### Results for crystals of space group P3m1: volume per atom and density

Calculations with PBEsol in GPAW 26.7.0 provided the volume per atom and density of the 11 crystals of space group P3m1 collected in the following table. The mean atomic mass follows from the formula of each compound and is included for reference, not as a calculated result.

| crystal | volume per atom (Å³) | density (g/cm³) | mean atomic mass (u) |
|---|---|---|---|
| LaYScTl9 | 25.556 | 11.4 | 176.02 |
| CoNiCu2 | 10.894 | 9.3 | 61.18 |
| Cu2AgSn2 | 18.180 | 8.6 | 94.48 |
| Hg4TeSeS2 | 28.571 | 7.8 | 134.13 |
| Ni2TeO | 14.712 | 7.4 | 65.25 |
| AlInBi2 | 34.742 | 6.7 | 139.94 |
| Cd2Hg2TeS3 | 27.239 | 6.5 | 106.22 |
| Ge2SnSe3 | 23.158 | 6.0 | 83.48 |
| Y3Al2InN6 | 14.859 | 4.8 | 43.30 |
| ScAl2N3 | 11.730 | 3.3 | 23.49 |
| Si3C5 | 9.063 | 3.3 | 18.04 |

The volume per atom ranges from 9.063 Å³ for Si3C5 to 34.742 Å³ for AlInBi2. Crystals with a higher mean atomic mass generally have a larger volume per atom as well, although the relation is not strict. LaYScTl9 and Hg4TeSeS2 do not follow the tendency. The mean atomic mass is 176.02 u for LaYScTl9 and 134.13 u for Hg4TeSeS2, so higher for LaYScTl9, while the volume per atom of LaYScTl9 (25.556 Å³) is smaller than that of Hg4TeSeS2 (28.571 Å³).